For 9 crystals that contain iron I calculated the maximum atomic spin moment, degree of spin polarisation near the Fermi level and Fermi velocity with revTPSS, using VASP, and collected the results below. The crystal structures were relaxed with PBEsol beforehand. The mean atomic mass is simply taken from each formula and isn't part of the calculated results.

```
crystal	structure	max. spin moment of an atom (μB)	degree of spin polarisation (%)	mean Fermi velocity (×10⁵ m/s)	mean atomic mass (u)
GaFe2Co	Heusler	2.183	54.1	3.277	60.1
FeCoPd	P3m1	2.769	72.4	2.587	73.7
FePt	CsCl type	3.015	77.7	3.467	125.5
Fe2CoPd	P4/mmm	2.850	56.8	3.767	69.3
FeCoNiPt	Pmmm	2.906	35.4	4.363	92.1
FeCo3	R-3m	2.374	62.7	3.466	58.2
FePt	P4/mmm	2.918	38.4	5.348	125.5
FeCoPt2	P4/mmm	3.056	27.5	4.825	126.2
FeNi	P4/nmm	2.474	38.1	3.283	57.3
```

On the whole, Fermi velocity goes up with maximum atomic spin moment: where the maximum atomic spin moment is larger, the Fermi velocity tends to be higher too. Compare FeCoPd and FeCo3: FeCoPd has a maximum atomic spin moment of 2.769 μB and FeCo3 one of 2.374 μB, so FeCoPd has the larger maximum atomic spin moment. Its Fermi velocity is lower, though: 2.587 ×10⁵ m/s for FeCoPd, 3.466 ×10⁵ m/s for FeCo3.